For 11 films with (11-20) faces, the following table gives the ionisation energy, electron affinity and minimum direct gap as calculated with PBE+D3(BJ) in VASP. The crystal structures come from an earlier relaxation with r2SCAN.

\begin{tabular}{lrrrrr}
\hline
crystal & crystal structure & film & ionisation energy (eV) & electron affinity (eV) & minimum direct gap (eV) \\
\hline
Cd2PI(11-20) & P3m1 & 8.7 Å & 5.27 & 3.913 & 1.4 \\
In5Sb2P3(11-20) & R3m & 6.5 Å & 4.95 & 4.411 & 0.6 \\
InN(11-20) & wurtzite & 3.6 Å & 5.40 & 4.343 & 1.3 \\
Hg3TeS2(11-20) & P3m1 & 6.6 Å & 5.32 & 4.488 & 0.8 \\
Al4GaSb5(11-20) & R3m & 4.3 Å & 5.08 & 3.683 & 1.5 \\
GaAs(11-20) & wurtzite & 10.2 Å & 5.09 & 3.830 & 1.3 \\
AlInSbP(11-20) & R3m & 4.3 Å & 5.31 & 3.623 & 1.8 \\
AlGa2InSb4(11-20) & R3m & 11.0 Å & 4.59 & 4.002 & 0.6 \\
Al5SbAs3P(11-20) & R3m & 6.1 Å & 5.13 & 4.955 & 0.2 \\
KSrCO3F(11-20) & P-6m2 & 13.1 Å & 5.42 & 1.804 & 3.6 \\
GaInAs2(11-20) & R3m & 12.5 Å & 4.86 & 4.123 & 0.7 \\
\hline
\end{tabular}

Al5SbAs3P(11-20) has the largest electron affinity in the table, 4.955 eV, and KSrCO3F(11-20) has the smallest, 1.804 eV. On the whole, the electron affinity falls as the minimum direct gap rises, with some exceptions. The tendency does not hold for Hg3TeS2(11-20) and AlGa2InSb4(11-20). With 0.8 eV against 0.6 eV, Hg3TeS2(11-20) has the larger minimum direct gap, yet its electron affinity is larger: 4.488 eV against 4.002 eV.